### Shear modulus and formation energy of crystals that contain arsenic: calculated values

Below are 9 crystals that contain arsenic. Their shear modulus and formation energy were computed at the PBEsol level with VASP.

```
crystal             shear modulus (GPa)  formation energy (eV/atom)
Al8Sb4As3P (I-4m2)                   34                      -0.246
Ga4Sb2AsP (I-42m)                    37                      -0.192
GaAlAs2 (Pmc2_1)                     40                      -0.362
GaAlAs2 (Cm)                         40                      -0.364
Al4GaAs5 (Imm2)                      40                      -0.408
GeAs3 (Im-3m)                        55                       0.061
Sc4AsP3 (Pm-3m)                      64                      -1.502
AlGa2AsN2 (Imm2)                     70                      -0.466
NbSiAs (P4/nmm)                     101                      -0.685
```

Next we compare the shear modulus with the formation energy. Crystals with a higher shear modulus mostly have a lower formation energy. GeAs3 and Al8Sb4As3P run against this tendency. Although GeAs3 has the higher shear modulus (55 GPa, compared with 34 GPa for Al8Sb4As3P), its formation energy of 0.061 eV/atom is higher than the -0.246 eV/atom of Al8Sb4As3P. Of all the crystals, NbSiAs has the highest shear modulus, with 101 GPa. At the other end stands Al8Sb4As3P, with 34 GPa. Of the crystals in the table, 5 contain aluminium. Their average shear modulus is 45 GPa. For the remaining crystals the average is 64 GPa.